### Table of volume per atom, density of states near the Fermi level and formation energy for crystals of space group R3m

We calculated volume per atom, density of states near the Fermi level and formation energy for 12 crystals of space group R3m. The method was rev-vdW-DF2. The program was CP2K 2026.2. The results are listed below.

| crystal | volume per atom (Å³) | DOS within 0.2 eV of the Fermi level (states/eV per atom) | formation energy (eV/atom) |
|---|---|---|---|
| Li2Zn | 17.019 | 0.40 | -0.05 |
| GePbAs2 | 31.777 | 0.15 | 0.13 |
| Si7GeSn2 | 23.637 | 0.06 | 0.13 |
| NbSiC2 | 12.759 | 0.55 | 0.36 |
| NbS2 | 19.429 | 0.90 | -1.23 |
| SiGe2C | 16.020 | 0.27 | 0.51 |
| ZnGeS3 | 19.567 | 0.26 | -0.41 |
| GaAsTeSe2 | 24.828 | 0.17 | -0.17 |
| SiSnC2 | 14.001 | 0.08 | 0.70 |
| GeSnC8 | 8.946 | 0.16 | 1.17 |
| In2Te2S | 28.532 | 0.33 | -0.42 |
| TaSiC2 | 12.726 | 0.42 | 0.35 |

- The formation energy ranges from -1.23 eV/atom for NbS2 to 1.17 eV/atom for GeSnC8.
- The formation energies mostly run against the volumes per atom. A crystal with a larger volume per atom usually has a lower formation energy.
- GePbAs2 and NbS2 are one exception to this. The volume per atom of GePbAs2 is larger (31.777 Å³ against 19.429 Å³). Its formation energy is higher (0.13 eV/atom against -1.23 eV/atom).
- The 3 crystals that contain sulfur have a mean formation energy of -0.69 eV/atom. The others have a mean of 0.35 eV/atom.